The table contains 15 films with (110) faces. For each crystal it shows the ionisation energy, mean nearest-neighbour distance and band gap, calculated with r2SCAN+D3(BJ) in the unnamed code.

| crystal | crystal structure | film | ionisation energy (eV) | mean nearest-neighbour distance (Å) | band gap (eV) |
|---|---|---|---|---|---|
| ZnCN2(110) | I-42d | 12.4 Å | 6.29 | 1.40 | 3.5 |
| SiO2(110) | rutile | 8.9 Å | 8.07 | 1.72 | 4.5 |
| Mg2V2O7(110) | C2/m | 5.0 Å | 7.86 | 1.76 | 3.2 |
| AlGa2N3(110) | – | 10 Å, Al at the surface | 5.69 | 1.87 | 2.2 |
| GaN(110) | – | 10 Å, Ga at the surface | 5.94 | 1.90 | 2.0 |
| ZnO(110) | P4_2/mnm | 13.7 Å | 6.08 | 1.91 | 1.4 |
| Ga2InN3(110) | – | 10 Å, In at the surface | 4.76 | 1.96 | 0.4 |
| HfO2(110) | P2_1/c | 7.2 Å | 6.25 | 2.01 | 4.5 |
| Sr2SnO4(110) | Cmce | 7.8 Å | 5.12 | 2.11 | 3.0 |
| BeSnP2(110) | I-42d | 5.7 Å | 5.50 | 2.22 | 0.4 |
| CdF2(110) | fluorite | 3.8 Å | 8.14 | 2.22 | 4.0 |
| LaSO(110) | Cmce | 13.4 Å | 3.69 | 2.23 | 2.1 |
| GaAlP2(110) | I-42d | 9.6 Å | 5.76 | 2.33 | 1.3 |
| LiZnP(110) | half-Heusler | 18.3 Å | 4.18 | 2.43 | 1.4 |
| MgHgTe2(110) | I-42d | 9.1 Å | 5.61 | 2.75 | 1.9 |

- The ionisation energy and the band gap tend to rise together: a higher ionisation energy usually goes with a larger band gap.
- Compare ZnO(110) and Sr2SnO4(110). ZnO(110) has the higher ionisation energy, 6.08 eV against 5.12 eV. Its band gap, however, is smaller: 1.4 eV against 3.0 eV.
- The tendency also fails for GaAlP2(110) and LaSO(110). GaAlP2(110) has the higher ionisation energy of the two (5.76 eV and 3.69 eV), yet the band gap of GaAlP2(110), 1.3 eV, is smaller than the 2.1 eV of LaSO(110).
- The 3 crystals that contain phosphorus have a mean band gap of 1.0 eV. The mean for the other crystals is 2.7 eV.